A comparison of change in volume per atom and distance to the site's neighbours among niobium-doped crystals

Using r2SCAN+D3(BJ) calculations run in GPAW 26.7.0, the change in volume per atom and distance to the site's neighbours were determined for 10 niobium-doped crystals. The results are shown below.

\begin{tabular}{lrrrr}
\hline
crystal & crystal structure & defect & change in volume (\%) & mean distance to neighbours (Å) \\
\hline
HfSnS4 & P-3m1 & Nb-doped, cell of 24 atoms & -1.8 & 2.50 \\
PtSnSe2S2 & P3m1 & Nb-doped, cell of 24 atoms & -0.8 & 2.55 \\
ZrHfTa2Te8 & P2/m & Nb-doped, cell of 24 atoms & -0.1 & 2.82 \\
HfTiS4 & P-3m1 & Nb-doped, cell of 24 atoms & 0.2 & 2.48 \\
WS2 & P6\_3/mmc & Nb-doped, cell of 24 atoms & 0.3 & 2.44 \\
Mo2TeS3 & P3m1 & Nb-doped, cell of 24 atoms & 0.3 & 2.46 \\
WMo3S8 & Imm2 & Nb-doped, cell of 24 atoms & 0.4 & 2.43 \\
WMoTe2Se2 & P3m1 & Nb-doped, cell of 24 atoms & 0.5 & 2.66 \\
Mo4Se5S3 & P3m1 & Nb-doped, cell of 36 atoms & 0.5 & 2.50 \\
W2TeSeS2 & P3m1 & Nb-doped, cell of 24 atoms & 0.7 & 2.59 \\
\hline
\end{tabular}

The change in volume per atom and the distance to the site's neighbours do not appear to be related in any consistent way for these crystals. For the 3 crystals that contain hafnium, the change in volume per atom averages -0.6 %. The remaining entries average 0.3 %. The change in volume per atom ranges from -1.8 % for Nb-doped HfSnS4 to 0.7 % for Nb-doped W2TeSeS2.